The table below lists the mean nearest-neighbour distance, surface energy and work function of 8 films that contain palladium, as calculated with r2SCAN in GPAW.

| crystal | crystal structure | film | mean nearest-neighbour distance (Å) | surface energy (J/m²) | work function (eV) |
|---|---|---|---|---|---|
| In2Pd(010) | I4/mmm | 7.3 Å | 2.8254 | 0.7 | 4.433 |
| CaPd2As2(100) | I4/mmm | 8.6 Å | 2.5826 | 0.9 | 4.138 |
| PdGe(010) | Pnma | 3.6 Å | 2.5099 | 1.0 | 4.918 |
| CaPd2Ge2(100) | I4/mmm | 4.3 Å | 2.5451 | 1.0 | 4.056 |
| PdPtAs4(001) | P2_1/c | 9.0 Å | 2.4387 | 1.0 | 5.133 |
| Pd4Se(001) | P-42_1c | 11.3 Å | 2.4606 | 1.2 | 4.728 |
| Al2Pd(311) | antifluorite | 7.1 Å | 2.4884 | 1.7 | 4.491 |
| PdRuGe2(010) | Pmn2_1 | 11.6 Å | 2.4845 | 2.1 | 4.798 |

The work function is largest for PdPtAs4(001), at 5.133 eV, and smallest for CaPd2Ge2(100), at 4.056 eV. On the whole, the crystals with the larger work function are those with the smaller mean nearest-neighbour distance. An exception is In2Pd(010). Its work function of 4.433 eV exceeds the 4.056 eV of CaPd2Ge2(100), but its mean nearest-neighbour distance, 2.8254 Å, is larger than that of CaPd2Ge2(100), 2.5451 Å.